We calculated the net spin moments per atom of 12 crystals of three elements. The method was PBEsol, and the program was FLEUR MaX-R8.1. The atomic positions and cells had been relaxed with r2SCAN before these runs. The mean atomic mass is not a calculated result. It follows from the formula.

```
crystal           structure  mean atomic mass (u)  net moment per atom (μB)
VCrO3                   R3c                 30.19                       1.0
MgNi2O4              spinel                 29.38                       0.3
CrAgS2                  R3m                 56.00                       0.8
Co4Ni5Cu3              Pmm2                 59.99                       0.8
MnNi2O4              spinel                 33.76                       1.0
ZnCuO2             I4_1/amd                 40.23                       0.0
ScMn3S4               Pm-3m                 42.25                       1.7
Cr2Pd3Pt5                Pm                139.87                       0.5
Cr2CdS4              spinel                 49.23                       0.9
SrRuO3     cubic perovskite                 47.34                       0.3
ZnCr2O4              spinel                 33.34                       0.9
CaMnO2               P4/mmm                 31.75                       1.2
```

No clear pattern connects the mean atomic mass with the net spin moment per atom in this table.